I calculated the volume per atom and band gap of 9 crystals that contain magnesium with rev-vdW-DF2 in CP2K. The results are in the table. The mean atomic mass is not an output of the calculations but is fixed by the formula.

```
crystal               volume per atom (Å³)  band gap (eV)  mean atomic mass (u)
Mg3Zn (Cu3Au type)                   20.65            0.0                 34.57
MgSnSe2 (P-6m2)                      33.21            0.0                 75.24
SrMg3Se4 (Pm-3m)                     24.40            1.0                 59.55
Mg3HgSe4 (P-43m)                     28.05            1.2                 73.67
MgSiP2 (I-42d)                       21.00            1.4                 28.58
Mg2Zn3SeS4 (R3m)                     22.01            1.4                 45.20
LiMgP (half-Heusler)                 17.97            1.5                 20.74
Mg3CdSe4 (P-43m)                     27.85            1.7                 62.65
MgH2O2 (P-3m1)                        8.18            4.3                 11.66
```

The volume per atom ranges from 8.18 Å³ for MgH2O2 to 33.21 Å³ for MgSnSe2. As a tendency, a larger volume per atom goes with a higher mean atomic mass. Not every pair follows the tendency. MgSiP2 has a larger volume per atom than Mg3Zn (21.00 Å³ against 20.65 Å³), yet its mean atomic mass of 28.58 u is lower than the 34.57 u of Mg3Zn. Averaged over the 5 crystals that contain selenium, the volume per atom is 27.10 Å³, against 16.95 Å³ for the rest.